**Crystals with the half-Heusler structure compared by band gaps**

The 9 crystals with the half-Heusler structure in this table are compared by band gaps. The calculations used WC and were run in FLEUR MaX-R8.1. Before these calculations, the structures had been relaxed with a different method, r2SCAN. No calculation is involved in the mean atomic mass, which follows from the composition given by the formula.

| crystal | band gap (eV) | mean atomic mass (u) |
|---|---|---|
| TaCoSi | 1.238 | 89.3 |
| TiCoSb | 1.079 | 76.2 |
| TaIrGe | 0.901 | 148.6 |
| TaIrSi | 0.751 | 133.8 |
| TiNiSn | 0.455 | 75.1 |
| HfInAu | 0.360 | 163.4 |
| ScNiBi | 0.178 | 104.2 |
| LaPdSn | 0.000 | 121.3 |
| LiAlSi | 0.000 | 20.7 |

Here the mean atomic mass and the band gap do not vary together in any recognizable way. The mean atomic mass hardly differs between TiCoSb and TiNiSn, 76.2 u against 75.1 u, whereas the band gap differs clearly, 1.079 eV against 0.455 eV. The 3 crystals that contain tantalum have a mean band gap of 0.963 eV. For the others the mean is 0.345 eV.